Computed substitution energy and distance to the site's neighbours for point defects in crystals that contain arsenic

All entries are calculated values: the substitution energy and distance to the site's neighbours of 16 point defects in crystals that contain arsenic, computed with PET-OMat-S using UPET 0.3.1.

```
crystal	crystal structure	defect	substitution energy (eV)	mean distance to neighbours (Å)
AlGaAsN	R3m	Fe-doped, cell of 28 atoms	-0.53	1.919
AlIn5As2P4	Cm	N-doped, cell of 36 atoms	0.95	2.214
BAs	zinc blende	Zn-doped, cell of 32 atoms	1.08	2.318
Ga2SbAs	P-4m2	Be-doped, cell of 32 atoms	0.42	2.396
Al2Ga2As3P	Pm	Fe-doped, cell of 32 atoms	1.73	2.402
GaAlAs2	Pmn2_1	Si-doped, cell of 32 atoms	1.27	2.422
Ga3As2P	Cm	Ge-doped, cell of 36 atoms	1.10	2.431
Al5GaAs6	P3m1	Si-doped, cell of 48 atoms	1.03	2.436
Al4As3P	P-43m	Zn-doped, cell of 32 atoms	0.95	2.456
FeNiAs4	R-3m	Co-doped, cell of 24 atoms	-0.30	2.500
Ga2In2SbAs3	R3m	Mg-doped, cell of 32 atoms	-0.26	2.596
Ga4In2As3P3	P3m1	Sn-doped, cell of 36 atoms	0.41	2.614
Na2LiGaAs2	Cmce	Ge-doped, cell of 24 atoms	1.43	2.656
AlGa2AsP2	P3m1	Te-doped, cell of 24 atoms	0.67	2.672
TiNi3As4	P-3m1	Hf-doped, cell of 32 atoms	-0.01	2.719
Mg4PbAs2P2	P4/mmm	Si-doped, cell of 36 atoms	1.01	3.113
```

Among these crystals, Fe-doped Al2Ga2As3P has the highest substitution energy (1.73 eV) and Fe-doped AlGaAsN the lowest substitution energy (-0.53 eV). Substitution energy and distance to the site's neighbours do not appear to be related in any clear way here. Only neutral defects are treated, and their energies assume that atoms are exchanged with the pure elements.